# Elastic constant C11, maximum zone-centre phonon frequency without LO shift and minimum optical phonon frequency of crystals that contain calcium

For 11 crystals that contain calcium, the elastic constant C11, maximum zone-centre phonon frequency without LO shift and minimum optical phonon frequency shown below come from calculations with PET-MAD-S 1.6, run in UPET. Of all the numbers in the table, only the mean atomic mass is fixed by the formula instead of calculated.

\begin{tabular}{lrrrrr}
\hline
crystal & structure & C11 (GPa) & max. phonon at Γ, no LO shift (cm⁻¹) & mean atomic mass (u) & min. optical phonon at Γ (cm⁻¹) \\
\hline
CaPdBr6 & R-3 & 43 & 241.9 & 78 & 59.4 \\
Ca2PCl & P3m1 & 69 & 273.1 & 37 & 99.2 \\
CaF2 & fluorite & 149 & 316.3 & 26 & 244.7 \\
CaTlBi & half-Heusler & 26 & 103.8 & 151 & 60.6 \\
CaCdPF & P4/nmm & 123 & 338.5 & 51 & 53.9 \\
CaAg2IN & P4/mmm & 91 & 406.5 & 79 & 67.4 \\
CaMgNF & I-4m2 & 179 & 549.8 & 24 & 37.5 \\
CaCl2 & fluorite & 99 & 200.4 & 37 & 156.8 \\
NaCaLaCl6 & P312 & 40 & 267.8 & 46 & 37.5 \\
Ca2ClF3 & R3m & 98 & 380.3 & 29 & 102.3 \\
CaIn2O4 & spinel & 166 & 601.0 & 48 & 95.5 \\
\hline
\end{tabular}

As a rule, maximum zone-centre phonon frequency without LO shift and elastic constant C11 rise together in this table. The tendency has exceptions, among them Ca2PCl and CaCl2. Although the maximum zone-centre phonon frequency without LO shift of Ca2PCl is higher, at 273.1 cm⁻¹ against 200.4 cm⁻¹, its elastic constant C11 is lower: 69 GPa against 99 GPa.